We calculated the maximum gap near the Fermi level and maximum atomic spin moment of 8 point defects in crystals that contain cadmium. The method was HSEsol, and the runs were done in VASP 6.6.1. One point on the geometry. The structures come from an earlier relaxation with r2SCAN.

| crystal | crystal structure | defect | max. gap near the Fermi level (eV) | max. spin moment of an atom (μB) |
|---|---|---|---|---|
| CdHgSeS | R3m | Cd vacancy, cell of 27 atoms | 0.455 | 0.218 |
| ZnCdTe2 | R3m | Cd vacancy, cell of 27 atoms | 1.149 | 0.226 |
| MgCdS2 | P3m1 | Mg vacancy, cell of 35 atoms | 2.414 | 0.264 |
| MgZnCd4Se6 | Cm | Cd vacancy (site 4 of 4), cell of 35 atoms | 1.435 | 0.269 |
| MgCdTe2 | P3m1 | Bi-doped, cell of 36 atoms | 1.072 | 0.362 |
| Mg4CdO5 | I-4m2 | 10% N | 1.755 | 0.547 |
| Cd2TeSe | P-4m2 | V-doped, cell of 32 atoms | 0.811 | 2.199 |
| Cr2CdS4 | spinel | 12.5% P | 0.847 | 3.135 |

The Mg vacancy in MgCdS2 has the largest maximum gap near the Fermi level here, 2.414 eV. The Cd vacancy in CdHgSeS has the smallest, 0.455 eV. Sorting by maximum gap near the Fermi level does not sort the maximum atomic spin moment. The two look unrelated in this set of crystals. Group the crystals. The 4 that contain magnesium have a mean maximum gap near the Fermi level of 1.669 eV. The remaining ones have a mean of 0.816 eV.